We report calculated band gap, surface energy and mean nearest-neighbour distance for 9 films that contain magnesium. Calculations used PBE in VASP.

```
crystal	crystal structure	film	band gap (eV)	surface energy (J/m²)	mean nearest-neighbour distance (Å)
MgBe3O4(010)	Cm	4.3 Å	3.562	0.978	1.608
MgZnO2(010)	Cm	6.6 Å	2.100	1.113	1.925
MgZn2O3(010)	Imm2	9.8 Å	1.720	0.907	1.946
MgSiP2(10-10)	R-3m	7.1 Å	0.000	0.777	2.385
Mg2TeS(010)	Cm	4.3 Å	3.000	0.286	2.474
Mg3Ru2(001)	P4_132	7.0 Å	0.000	1.393	2.626
Mg4ZnPd(100)	C2/m	5.1 Å	0.000	0.713	2.793
Mg2Pb(110)	antifluorite	19.6 Å	0.000	0.484	2.971
Mg3Cd(0001)	P6_3/mmc	7.7 Å	0.000	0.580	3.137
```

Mg3Cd(0001) has the largest mean nearest-neighbour distance in the table (3.137 Å), and MgBe3O4(010) has the smallest mean nearest-neighbour distance (1.608 Å). The data show a general trend of mean nearest-neighbour distance falling with increasing band gap. Mg2TeS(010) deviates from this trend: its band gap (3.000 eV) exceeds that of MgZn2O3(010) (1.720 eV), yet its mean nearest-neighbour distance (2.474 Å) is larger than that of MgZn2O3(010) (1.946 Å).